## Transverse speed of sound and Young's modulus across crystals that contain palladium

So what we're looking at is transverse speed of sound and Young's modulus for 11 crystals that contain palladium, all calculated with MACE-MPA-0 in MACE.

| crystal | structure | transverse speed of sound (km/s) | Young's modulus (GPa) |
|---|---|---|---|
| NiPd3Ge4 | Pm | 2.2 | 110.2 |
| Ti2CuPd | Pmm2 | 2.1 | 88.6 |
| CoNi3Pd2 | C2 | 2.6 | 175.9 |
| PrPd2Sb2 | I4/mmm | 1.6 | 61.7 |
| TaPdSi | P-62m | 2.7 | 231.6 |
| PdPt3Bi3Sb5 | P1 | 1.8 | 91.1 |
| Mg2ZnPd | P4/mmm | 2.3 | 76.9 |
| MnNiPdPt | P2/m | 2.4 | 187.0 |
| MnFeNi3Pd3 | P2/m | 2.8 | 195.9 |
| Co4Pd | I4/mmm | 3.1 | 240.2 |
| CuPdSnBi | P3m1 | 1.5 | 58.2 |

The transverse speed of sound spans from 1.5 km/s for CuPdSnBi up to 3.1 km/s for Co4Pd. There's a tendency here. Where the Young's modulus is higher, the transverse speed of sound is usually higher as well. Against the trend, PdPt3Bi3Sb5 has a higher Young's modulus than Mg2ZnPd, 91.1 GPa against 76.9 GPa, and a transverse speed of sound that is lower, 1.8 km/s against 2.3 km/s.